Work function, surface energy and band gap of films that contain bismuth

For 9 films that contain bismuth, we calculated the work function, surface energy and band gap with r2SCAN in VASP 6.6.1, and the results are gathered in the table below.

| crystal | crystal structure | film | work function (eV) | surface energy (J/m²) | band gap (eV) |
|---|---|---|---|---|---|
| Ba2Bi(100) | I4/mmm | 10.4 Å | 2.076 | 0.4 | 0.00 |
| Na3Bi(110) | Fm-3m | 8.1 Å | 3.585 | 0.4 | 0.00 |
| CaBi2(001) | Cmcm | 4.5 Å | 3.978 | 0.5 | 0.00 |
| LaBi(001) | rock salt | 19.7 Å | 3.790 | 0.5 | 0.00 |
| KBiS2(10-10) | R-3m | 6.0 Å | 2.859 | 0.8 | 0.00 |
| NiBi(11-20) | NiAs type | 8.2 Å | 4.391 | 0.8 | 0.00 |
| ThBi2(100) | P4/nmm | 11.3 Å | 4.071 | 0.9 | 0.00 |
| Ni3Sn3Bi(010) | Cm | 6.1 Å | 4.446 | 1.0 | 0.00 |
| GaNiIrBi(100) | Pmn2_1 | 5.9 Å | 4.547 | 1.1 | 0.00 |

Averaged over the 3 crystals that contain nickel, the surface energy is 1.0 J/m², compared with 0.6 J/m² for the remaining crystals. There is a general tendency for the surface energy to be higher in crystals whose work function is larger. An exception appears with CaBi2(001) and KBiS2(10-10). The surface energy of CaBi2(001) is lower (0.5 J/m², against 0.8 J/m² for KBiS2(10-10)), even though CaBi2(001) has the larger work function (3.978 eV, against 2.859 eV).